**Density of states near the Fermi level, distance to the site's neighbours and change in volume per atom of aluminium-doped crystals**

Listed below are 9 aluminium-doped crystals with their density of states near the Fermi level, distance to the site's neighbours and change in volume per atom, all calculated in the unnamed code with PBEsol.

```
crystal      crystal structure                      defect  DOS within 0.4 eV of the Fermi level (states/eV per atom)  mean distance to neighbours (Å)  change in volume (%)
In3Ni5AgAu7               Amm2  Al-doped, cell of 32 atoms                                                        0.6                            2.797                  -1.3
Th2Sn3Bi3                 R-3m  Al-doped, cell of 32 atoms                                                        0.6                            3.338                  -0.7
Re3MoTe4S4                 R3m  Al-doped, cell of 48 atoms                                                        0.3                            2.384                   1.4
Mg2Pd3Si                  R-3m  Al-doped, cell of 24 atoms                                                        0.3                            2.489                   0.8
Ba3Zn2Au2P4              P-3m1  Al-doped, cell of 44 atoms                                                        0.3                            2.471                   0.1
Lu2Zn17                   R-3m  Al-doped, cell of 38 atoms                                                        0.2                            2.592                   0.3
YB4                     P4/mbm  Al-doped, cell of 40 atoms                                                        0.1                            1.953                   4.2
Si3Ge4Sn                    Cm  Al-doped, cell of 32 atoms                                                        0.1                            2.482                   0.5
Si5Sn                    P-3m1  Al-doped, cell of 36 atoms                                                        0.1                            2.528                   0.3
```

The distance to the site's neighbours mostly falls as the change in volume per atom rises across the table. Al-doped Mg2Pd3Si runs against this: its change in volume per atom is larger than that of Al-doped Ba3Zn2Au2P4 (0.8 % against 0.1 %), yet its distance to the site's neighbours is larger (2.489 Å against 2.471 Å). The largest change in volume per atom is found for Al-doped YB4 and the smallest for Al-doped In3Ni5AgAu7, with 4.2 % and -1.3 %.